### Calculated bulk modulus and maximum zone-centre phonon frequency without LO shift of crystals that contain yttrium

The table below lists the bulk modulus and maximum zone-centre phonon frequency without LO shift of 9 crystals that contain yttrium, all calculated with LDA in VASP.

| crystal | structure | bulk modulus (GPa) | max. phonon at Γ, no LO shift (cm⁻¹) |
|---|---|---|---|
| YSc2AlN4 | R3m | 220.28 | 675.6 |
| YScAlN3 | P3m1 | 215.24 | 671.8 |
| YScGaN3 | P3m1 | 208.65 | 625.0 |
| YScInN3 | P3m1 | 197.88 | 599.2 |
| YAlN2 | P-6m2 | 161.99 | 667.8 |
| YAl3 | Cu3Au type | 84.69 | 301.8 |
| YSn3 | Cu3Au type | 70.36 | 156.2 |
| YAgSe2 | P3m1 | 70.01 | 215.5 |
| YPb3 | Cu3Au type | 61.93 | 127.6 |

There is a clear tendency here for a higher bulk modulus to come with a higher maximum zone-centre phonon frequency without LO shift. The trend does not hold for YScGaN3 and YAlN2. With 208.65 GPa against 161.99 GPa, YScGaN3 is the one whose bulk modulus is higher, but its maximum zone-centre phonon frequency without LO shift is lower (625.0 cm⁻¹ against 667.8 cm⁻¹). The series YScAlN3 671.8 cm⁻¹, YScGaN3 625.0 cm⁻¹, YScInN3 599.2 cm⁻¹ changes just one element, moving down a group, and the maximum zone-centre phonon frequency without LO shift decreases at every step.